**Data: outward shift of the neighbours and maximum gap near the Fermi level of point defects in crystals that contain silicon**

6 point defects in crystals that contain silicon, outward shift of the neighbours and maximum gap near the Fermi level. All values calculated with LDA in VASP.

\begin{tabular}{lrrrr}
\hline
crystal & crystal structure & defect & mean outward shift of neighbours (Å) & max. gap near the Fermi level (eV) \\
\hline
Si2Ge & P-3m1 & Si-on-Ge antisite, +1\% biaxial strain in the (0001) plane, cell of 24 atoms & -0.034 & 0.4 \\
SiGe & wurtzite & Ge-on-Si antisite, cell of 36 atoms & 0.036 & 0.3 \\
SiGeSn2O8 & C2/m & O vacancy (next to 1 Ge and 2 Sn), cell of 35 atoms & -0.069 & 1.9 \\
SiC & R3m & Si-on-C antisite (site 3 of 5), cell of 40 atoms & 0.230 & 0.4 \\
SiO2 & I-42d & Si vacancy, cell of 23 atoms & -0.131 & 4.1 \\
ZnSiP2 & I-42d & Si-on-Zn antisite, cell of 32 atoms & -0.047 & 0.8 \\
\hline
\end{tabular}

Maximum gap near the Fermi level and outward shift of the neighbours tend to move in opposite directions: where maximum gap near the Fermi level is larger, outward shift of the neighbours is mostly smaller. The tendency does not hold for the Si-on-C antisite in SiC and the Ge-on-Si antisite in SiGe. Although the maximum gap near the Fermi level of the Si-on-C antisite in SiC (0.4 eV) is larger than that of the Ge-on-Si antisite in SiGe (0.3 eV), its outward shift of the neighbours (0.230 Å) is larger than that of the Ge-on-Si antisite in SiGe (0.036 Å). The Si vacancy in SiO2 has the largest maximum gap near the Fermi level in the table (4.1 eV), the Ge-on-Si antisite in SiGe the smallest (0.3 eV).